Notes on electron affinity and surface energy of films with (001) faces

I ran r2SCAN calculations in the unnamed plane-wave code for 8 films with (001) faces and collected their electron affinity and surface energy in the table below.

| crystal | crystal structure | film | electron affinity (eV) | surface energy (J/m²) |
|---|---|---|---|---|
| GeO2(001) | P4_12_12 | 18.0 Å | 5.6 | 1.683 |
| PdSe2(001) | Pa-3 | 6.3 Å | 5.2 | 0.231 |
| TiO2(001) | Pnma | 9.0 Å | 3.8 | 0.843 |
| Li2TiF6(001) | P4_2/mnm | 13.6 Å | 3.7 | 0.311 |
| PbS(001) | rock salt | 14.8 Å | 3.3 | 0.250 |
| YbTe(001) | rock salt | 6.2 Å | 3.0 | 0.399 |
| Th2CeO6(001) | Immm | 11.7 Å | 2.7 | 1.369 |
| MgH2(001) | rutile | 9.0 Å | 1.7 | 0.794 |

The electron affinity ranges from 1.7 eV for MgH2(001) to 5.6 eV for GeO2(001). The electron affinity and the surface energy do not appear to be related in any clear way here.